Calculated substitution energy and density of states near the Fermi level of zirconium-doped crystals

Below are 11 zirconium-doped crystals. Their substitution energy and density of states near the Fermi level come from r2SCAN+SOC calculations run in the unnamed code.

```
crystal    crystal structure                      defect  substitution energy (eV)  DOS within 0.4 eV of the Fermi level (states/eV per atom)
HfB2                  P6/mmm  Zr-doped, cell of 24 atoms                       0.0                                                      0.094
TaAl3                 I4/mmm  Zr-doped, cell of 36 atoms                      -0.5                                                      0.186
Ti3WC4                  R-3m  Zr-doped, cell of 32 atoms                       0.6                                                      0.259
TaC                rock salt  Zr-doped, cell of 54 atoms                      -0.8                                                      0.299
Au5Sn                    R32  Zr-doped, cell of 24 atoms                      -2.0                                                      0.319
TiAlCu2              Heusler  Zr-doped, cell of 32 atoms                      -0.1                                                      0.407
Hf4Co7Ge6              Im-3m  Zr-doped, cell of 34 atoms                      -0.1                                                      0.491
WN                   WC type  Zr-doped, cell of 36 atoms                      -3.8                                                      0.494
Y5Si3               P6_3/mcm  Zr-doped, cell of 32 atoms                       0.3                                                      0.603
TiS                NiAs type  Zr-doped, cell of 36 atoms                       0.0                                                      0.608
Ta15W                  Pm-3m  Zr-doped, cell of 32 atoms                       0.5                                                      1.250
```

Sorted by density of states near the Fermi level, the crystals show no clear pattern in their substitution energies. The substitution energy ranges from -3.8 eV for Zr-doped WN up to 0.6 eV for Zr-doped Ti3WC4.

Each defect is neutral, and its energy assumes that atoms are exchanged with the pure elements.